We calculated the band gaps of 10 crystals of space group Immm that contain oxygen with GLLB-SC in GPAW. The results are collected in the table. The crystal structures were relaxed beforehand with PBE. The column with the mean atomic mass follows from the formula alone.

```
crystal,band gap (eV),mean atomic mass (u)
TiSi3O8,4.0,21.68
Si3GeO8,5.9,23.74
Mg2ZnO3,5.0,27.00
Li2PdO2,2.5,30.46
SiGe3O8,3.9,31.16
TiSn3O8,3.9,44.33
GeSn3O8,2.5,46.40
Y2TaNbO8,4.7,48.30
TaNbO5,4.0,50.55
CsO,4.7,74.45
```

No clear link between the band gap and the mean atomic mass is apparent in these data.